## Volume per atom and formation energy across crystals of space group P2/m

I ran 10 crystals of space group P2/m through the unnamed code at the rVV10 level. The table gives their volume per atom and formation energy. The mean atomic mass is not a result of the runs. It comes from the formula.

| crystal | mean atomic mass (u) | volume per atom (Å³) | formation energy (eV/atom) |
|---|---|---|---|
| HfPdSe4 | 100.1 | 23.7 | -0.6960 |
| Zr2MoSnSe8 | 85.7 | 25.8 | -0.7857 |
| HfSnS4 | 70.9 | 23.4 | -1.0404 |
| Cd3HgO4 | 75.2 | 14.0 | -0.9624 |
| TiV3O8 | 27.4 | 10.2 | -2.7115 |
| Zr2MoSnTe8 | 118.2 | 31.4 | -0.4158 |
| NbPt3Se4S4 | 93.5 | 21.2 | -0.4536 |
| Zr2MoSnS8 | 54.5 | 22.7 | -1.1074 |
| TiCoTe4 | 102.9 | 26.2 | -0.3216 |
| TiGeSe4 | 72.7 | 23.5 | -0.5579 |

- Mean atomic mass and volume per atom tend to go together. Where the mean atomic mass is higher, the volume per atom is usually larger too.
- NbPt3Se4S4 and TiGeSe4 go against this. NbPt3Se4S4 has the higher mean atomic mass of the two (93.5 u against 72.7 u), but its volume per atom is smaller: 21.2 Å³ against 23.5 Å³.
- Group the crystals by whether they contain molybdenum. The 3 that do have a mean volume per atom of 26.6 Å³. The others come to 20.3 Å³.
- In Zr2MoSnS8 22.7 Å³, Zr2MoSnSe8 25.8 Å³, Zr2MoSnTe8 31.4 Å³, one element is replaced by the next one down its group. Each step raises the volume per atom.
- Of all these crystals, Zr2MoSnTe8 has the largest volume per atom and TiV3O8 the smallest. The values are 31.4 Å³ and 10.2 Å³.